**Change in volume per atom and distance to the site's neighbours of point defects in crystals that contain carbon**

The values in the following table are the change in volume per atom and distance to the site's neighbours of 7 point defects in crystals that contain carbon. I obtained them from SevenNet-0 calculations carried out in SevenNet 0.13.0.

```
crystal,crystal structure,defect,change in volume (%),mean distance to neighbours (Å)
Cr2AlC,P6_3/mmc,"Zn-doped, cell of 32 atoms",0.1,2.768
LiC6,P6/mmm,"Zn-doped, cell of 28 atoms",16.2,2.782
Si4GeC3,P-43m,12.5% N,-2.3,1.931
Si2GeSnC2,P3m1,12.5% N,-0.9,1.776
HfTi2CN2,P3m1,"12.5% Nb, +1% biaxial strain in the (0001) plane",0.8,2.221
HfC,I4/mmm,"O-doped, +1% biaxial strain in the (001) plane, cell of 32 atoms",-0.2,2.389
Nb2C,CdI2 type,"11.1% N, −1% biaxial strain in the (0001) plane",-0.3,2.192
```

On the whole, the change in volume per atom is larger where the distance to the site's neighbours is larger. The change in volume per atom of Zn-doped Cr2AlC is smaller than that of HfTi2CN2 with 12.5% Nb (0.1 % against 0.8 %), even though Zn-doped Cr2AlC has the larger distance to the site's neighbours (2.768 Å against 2.221 Å). The distance to the site's neighbours hardly differs between Zn-doped Cr2AlC (2.768 Å) and Zn-doped LiC6 (2.782 Å), yet the change in volume per atom does: 0.1 % against 16.2 %.